This table holds calculated values of the band gap, density and lattice parameter a for 9 crystals of space group Pmmn. The calculations were done in the unnamed plane-wave code at the r2SCAN+D3(BJ) level.

```
crystal  band gap (eV)  density (g/cm³)   a (Å)
LaTe2              0.0              6.9  4.5353
V2O5               2.1              3.5  3.5344
ZrHfO4             4.8              8.3  3.5807
CuTe               0.0              7.1  3.2351
Nb2O5              2.7              4.5  3.8154
Cu3Sn              0.0              9.4  4.2572
TiClO              0.0              3.4  3.2461
Nb2S5              0.9              3.0  4.5543
VClO               0.2              3.5  3.3203
```

The lattice parameter a does not follow the band gap in any clear way across this table.